**Computed density of states near the Fermi level, density and lattice parameter a for a set of crystals of the CdI2 type**

For 15 crystals of the CdI2 type, the density of states near the Fermi level, density and lattice parameter a were determined by calculation. The method was PBE+D3(BJ) and the code was GPAW. Unlike the other columns, the mean atomic mass is determined by the formula and not by calculation.

| crystal | mean atomic mass (u) | DOS within 0.2 eV of the Fermi level (states/eV per atom) | density (g/cm³) | a (Å) |
|---|---|---|---|---|
| NaS2 | 29.04 | 0.80 | 2.59 | 3.35 |
| CuCl2 | 44.82 | 1.17 | 3.79 | 3.50 |
| VS2 | 38.35 | 0.69 | 3.98 | 3.15 |
| Al2Ga | 41.23 | 0.38 | 4.17 | 2.85 |
| VO2 | 27.65 | 0.56 | 4.22 | 2.88 |
| TiBr2 | 69.22 | 0.79 | 5.09 | 3.45 |
| SnTe2 | 124.64 | 0.54 | 6.87 | 4.28 |
| MoSe2 | 84.63 | 0.36 | 7.22 | 3.26 |
| VTe2 | 102.05 | 0.67 | 7.27 | 3.57 |
| RuSe2 | 86.34 | 1.22 | 7.65 | 3.53 |
| RhSe2 | 86.95 | 0.60 | 7.65 | 3.63 |
| NbTe2 | 116.04 | 0.64 | 7.77 | 3.62 |
| PdTe2 | 120.54 | 0.48 | 8.45 | 4.04 |
| RhTe2 | 119.37 | 0.54 | 8.56 | 3.91 |
| PtTe2 | 150.09 | 0.42 | 10.42 | 4.05 |

Across the table, the lattice parameter a spans from 2.85 Å in Al2Ga up to 4.28 Å in SnTe2. A higher mean atomic mass is, for the most part, accompanied by a larger lattice parameter a.

One exception is Al2Ga relative to NaS2. The mean atomic mass is 41.23 u for Al2Ga and 29.04 u for NaS2, but the lattice parameter a of Al2Ga, 2.85 Å, is smaller than the 3.35 Å of NaS2. The 6 crystals that contain tellurium have a mean lattice parameter a of 3.91 Å, compared with 3.29 Å for the remainder.